### Band gap and electron affinity of films with (11-20) faces

This entry covers 7 films with (11-20) faces. Their band gap and electron affinity come from LDA calculations run in VASP. All calculations start from structures that had already been relaxed with r2SCAN.

<table>
<tr><th>crystal</th><th>crystal structure</th><th>film</th><th>band gap (eV)</th><th>electron affinity (eV)</th></tr>
<tr><td>Ga2PN(11-20)</td><td>R3m</td><td>7.0 Å</td><td>0.953</td><td>4.56</td></tr>
<tr><td>Al2O3(11-20)</td><td>R3m</td><td>9.0 Å</td><td>3.360</td><td>3.62</td></tr>
<tr><td>CdTe(11-20)</td><td>wurtzite</td><td>9.2 Å</td><td>1.502</td><td>4.12</td></tr>
<tr><td>SiGe3(11-20)</td><td>R3m</td><td>6.0 Å, H-capped</td><td>1.300</td><td>3.45</td></tr>
<tr><td>Li2S(11-20)</td><td>P6_3/mmc</td><td>9.7 Å</td><td>3.111</td><td>2.13</td></tr>
<tr><td>MgCdTe2(11-20)</td><td>P3m1</td><td>9.2 Å</td><td>1.917</td><td>3.93</td></tr>
<tr><td>MgCdSe2(11-20)</td><td>R-3m</td><td>7.9 Å</td><td>0.455</td><td>4.86</td></tr>
</table>

Looking at the electron affinity, Li2S(11-20) is at the low end of the table with 2.13 eV and MgCdSe2(11-20) at the high end with 4.86 eV. The band gap mostly falls as the electron affinity rises. MgCdTe2(11-20) and SiGe3(11-20) go against this: MgCdTe2(11-20) has an electron affinity of 3.93 eV and SiGe3(11-20) one of 3.45 eV, but the band gap is 1.917 eV for MgCdTe2(11-20) and 1.300 eV for SiGe3(11-20), so that of MgCdTe2(11-20) is larger. Averaged over the 3 crystals that contain cadmium, the electron affinity is 4.30 eV. For the rest it is 3.44 eV.